**Exercise on point defects in crystals that contain nitrogen: distance to the site's neighbours and change in volume per atom**

The table below lists the distance to the site's neighbours and change in volume per atom of 9 point defects in crystals that contain nitrogen, all calculated with SevenNet-l3i5 in SevenNet.

```
crystal   crystal structure                                                            defect  mean distance to neighbours (Å)  change in volume (%)
Si5GeN8                  Pm                                         C-doped, cell of 28 atoms                             1.79                   1.4
HfTi2N3                P2/m                                         C-doped, cell of 24 atoms                             2.17                   0.6
TiN                  I4/mmm  O-doped, −1% biaxial strain in the (001) plane, cell of 32 atoms                             2.19                   0.2
ZrTiN2                 P2/m                                                            25% Hf                             2.26                  −0.4
ZrN                    Immm                     25% Hf, +3% biaxial strain in the (110) plane                             2.30                  −0.9
Si3N4                 Fd-3m                                                          16.7% Sb                             2.00                  11.8
GaN                wurtzite                                                          12.5% Si                             1.79                  −1.3
YScGa4N6                 Cm                                                           5.56% C                             2.15                   0.5
ZrTiVN3               P-3m1                                                           16.7% S                             2.61                   8.5
```

Knowing the distance to the site's neighbours of a crystal here tells us little about its change in volume per atom. The change in volume per atom is largest for Si3N4 with 16.7% Sb, at 11.8 %, and smallest for GaN with 12.5% Si, at −1.3 %.